Using SIESTA at the PBE level, we computed the formation energy, density of states near the Fermi level and volume per atom of 10 crystals that contain cobalt. The table collects these results. No calculation is behind the mean atomic mass. The formula of each crystal determines it.

| crystal | structure | formation energy (eV/atom) | DOS within 0.2 eV of the Fermi level (states/eV per atom) | volume per atom (Å³) | mean atomic mass (u) |
|---|---|---|---|---|---|
| FeCo | WC type | 0.1050 | 1.433 | 11.425 | 57.39 |
| Al3CoNiRu | P4mm | −0.6435 | 0.418 | 12.519 | 49.94 |
| CoNiSi | P3m1 | −0.4441 | 0.777 | 10.911 | 48.57 |
| CoAgO4 | Amm2 | −0.1149 | 0.782 | 10.786 | 38.47 |
| VCoO4 | Cmmm | −1.7632 | 0.533 | 9.344 | 28.98 |
| MnCoNiGe | F-43m | −0.1913 | 0.899 | 12.197 | 61.30 |
| Co2Cu | P4/mmm | 0.8520 | 1.452 | 13.648 | 60.47 |
| CoCu4AgSn2 | R3m | 0.1424 | 0.505 | 15.208 | 82.30 |
| TaAlCo | Cmmm | −0.1927 | 0.820 | 14.346 | 88.95 |
| FeCoPd | Pmm2 | −0.0153 | 0.703 | 12.947 | 73.73 |

No crystal in the table exceeds CoCu4AgSn2 in volume per atom (15.208 Å³), and none falls below VCoO4 (9.344 Å³). Compare the mean atomic mass with the volume per atom: where one is higher, the other is usually larger too. The tendency does not hold for FeCo and Al3CoNiRu. The mean atomic mass of FeCo is higher, 57.39 u against 49.94 u, but its volume per atom, 11.425 Å³, is smaller than that of Al3CoNiRu, 12.519 Å³.

Keep in mind that these calculations say nothing about whether every one of these crystals can actually be made. Some are known only from calculations.